# Crystals of four elements with their computed longitudinal speed of sound and Young's modulus

We calculated the longitudinal speed of sound and Young's modulus for 14 crystals of four elements using PET-OMAD-S in UPET, and the results are gathered in the table.

```
crystal             longitudinal speed of sound (km/s)  Young's modulus (GPa)
K2HgSnTe4 (I-42m)                                 2.31                  22.73
MgHg3Te2S2 (P3m1)                                 3.10                  36.96
CdPbTeSe (R3m)                                    3.14                  55.76
Ga2InBi2As (Cm)                                   3.16                  49.22
In2CuAsTe2 (I-4m2)                                3.61                  53.32
LiGaSnS4 (I-4)                                    3.62                  36.35
Ba2Mg4Sb3As (Cm)                                  4.03                  61.95
SrZnAsF (P4/nmm)                                  4.23                  78.98
La4SeSO4 (C2/m)                                   4.95                 102.46
ZrHf2CN2 (Imm2)                                   6.28                 388.46
Hf2NbC2N (I4mm)                                   6.34                 404.57
HfTa2Nb2C5 (Imm2)                                 6.43                 385.95
Zr3HfWC5 (R3m)                                    6.97                 407.71
MgTiAl2N4 (P-6m2)                                 9.31                 226.44
```

The longitudinal speed of sound spans a range from 2.31 km/s for K2HgSnTe4 up to 9.31 km/s for MgTiAl2N4, which mark the lowest and highest values in the set. There is a general tendency for a higher Young's modulus to go with a higher longitudinal speed of sound. Do not expect it to hold for every pair.

The trend does not hold for CdPbTeSe compared with LiGaSnS4. Although CdPbTeSe has the higher Young's modulus, 55.76 GPa against 36.35 GPa, its longitudinal speed of sound of 3.14 km/s is lower than the 3.62 km/s of LiGaSnS4. If you separate out the 3 crystals that contain nitrogen, their mean longitudinal speed of sound comes to 7.31 km/s. The remaining crystals have a mean of 4.14 km/s.